**Crystals of space group Pmmm and their calculated transverse speed of sound and volume per atom**

For 12 crystals of space group Pmmm, the table gives the transverse speed of sound and volume per atom. These are calculated values, obtained with MACE-MPA-0 in MACE.

\begin{tabular}{lrr}
\hline
crystal & transverse speed of sound (km/s) & volume per atom (Å³) \\
\hline
TiCrCN & 4.462 & 8.94 \\
Sr2MnInO5F & 3.451 & 13.53 \\
CrFeRh2 & 3.129 & 13.23 \\
Mn2AlCu & 3.111 & 13.03 \\
ZrGeO4 & 4.098 & 11.66 \\
CoNi2Cu3 & 2.908 & 11.42 \\
Hf3Al5 & 3.084 & 17.89 \\
Ni5Cu4Pd3Sn4 & 2.305 & 14.31 \\
Ta3Nb5 & 1.366 & 18.31 \\
Ta2AuPd & 2.044 & 16.88 \\
NbAlCoPt & 2.530 & 14.41 \\
Ti3TaSi2Ge2 & 2.672 & 15.77 \\
\hline
\end{tabular}

In most of the table, the volume per atom falls as the transverse speed of sound rises, so that a higher transverse speed of sound tends to come with a smaller volume per atom. Sr2MnInO5F and CoNi2Cu3 go against this. Although Sr2MnInO5F has the higher transverse speed of sound of the two (3.451 km/s and 2.908 km/s), its volume per atom of 13.53 Å³ is larger than the 11.42 Å³ of CoNi2Cu3.

Compare also Hf3Al5 with Ni5Cu4Pd3Sn4: with 3.084 km/s against 2.305 km/s, the transverse speed of sound of Hf3Al5 is higher, and still the volume per atom of Hf3Al5 is larger, at 17.89 Å³ against 14.31 Å³ for Ni5Cu4Pd3Sn4. Take Mn2AlCu and Hf3Al5: their transverse speeds of sound (3.111 km/s and 3.084 km/s) are close, while their volumes per atom (13.03 Å³ and 17.89 Å³) are clearly apart. Averaged over the 3 crystals that contain tantalum, the transverse speed of sound is 2.027 km/s, compared with 3.231 km/s for the remaining crystals.